For 8 crystals that contain zirconium we computed the minimum optical phonon frequency and volume per atom at the LDA level in SIESTA 5.4.2. The results are given in the following table.

```
crystal,structure,min. optical phonon at Γ (cm⁻¹),volume per atom (Å³)
Ba2ZrS4,I4/mmm,-59,26.495
Ba2ZrSnO6,P4/mmm,94,14.108
Zr2SiGe,Pmmm,87,17.864
Zr3C,P6_322,58,18.132
ZrWC2,P4/mmm,169,11.118
Zr4CoIr3Sb4,P-43m,102,19.811
ZrTiS4,P-3m1,43,19.192
ZrMoN2,P-3m1,182,10.731
```

Of all the crystals listed, Ba2ZrS4 has the largest volume per atom at 26.495 Å³, while ZrMoN2 has the smallest at 10.731 Å³. Broadly speaking, the crystals whose minimum optical phonon frequency is higher are the ones whose volume per atom is smaller. The trend does not hold for Zr4CoIr3Sb4 and Zr2SiGe. The minimum optical phonon frequency is 102 cm⁻¹ for Zr4CoIr3Sb4 and 87 cm⁻¹ for Zr2SiGe, while the volume per atom is 19.811 Å³ for Zr4CoIr3Sb4, which is larger than the 17.864 Å³ of Zr2SiGe. The phonon frequencies are listed with imaginary values shown as negative numbers. Any such value tells us the structure isn't stable in this form.